## Point defects in crystals that contain niobium: substitution energy, density of states near the Fermi level and distance to the site's neighbours

Here are 10 point defects in crystals that contain niobium, with their substitution energy, density of states near the Fermi level and distance to the site's neighbours as calculated with HSE06 using the unnamed code.

```
crystal    crystal structure                      defect  substitution energy (eV)  DOS within 0.4 eV of the Fermi level (states/eV per atom)  mean distance to neighbours (Å)
Ba2Nb5O9              P4/mmm  Sb-doped, cell of 32 atoms                      5.26                                                      0.160                             2.29
NbO                    Pm-3m   S-doped, cell of 24 atoms                      4.16                                                      0.269                             2.30
NbB2                  P6/mmm   W-doped, cell of 54 atoms                      2.24                                                      0.296                             2.42
Nb2WSi3C6               P3m1  As-doped, cell of 48 atoms                      2.06                                                      0.210                             2.23
Nb4WMo3               P4/mmm  Cr-doped, cell of 32 atoms                      1.58                                                      0.606                             2.74
Nb4N5                   I4/m   C-doped, cell of 36 atoms                      1.52                                                      0.160                             2.14
Nb2GaC              P6_3/mmc  Cd-doped, cell of 32 atoms                      1.13                                                      0.322                             3.02
NbAlRu2              Heusler  Ga-doped, cell of 32 atoms                      0.63                                                      0.025                             2.66
Nb3Si                  Pm-3n  As-doped, cell of 32 atoms                     -0.25                                                      0.833                             2.86
NbIr                  P4/mmm  Ta-doped, cell of 32 atoms                     -0.28                                                      0.649                             2.82
```

- Looking at distance to the site's neighbours alone, Cd-doped Nb2GaC leads with 3.02 Å, and C-doped Nb4N5 trails with 2.14 Å.
- Where the density of states near the Fermi level is higher, the distance to the site's neighbours is mostly larger too.
- Not every pair fits. With a density of states near the Fermi level of 0.210 states/eV per atom, As-doped Nb2WSi3C6 is ahead of Ga-doped NbAlRu2 at 0.025 states/eV per atom, but its distance to the site's neighbours of 2.23 Å is smaller than the 2.66 Å of Ga-doped NbAlRu2.

The defects are taken as neutral, with energies for atoms exchanged with the pure elements.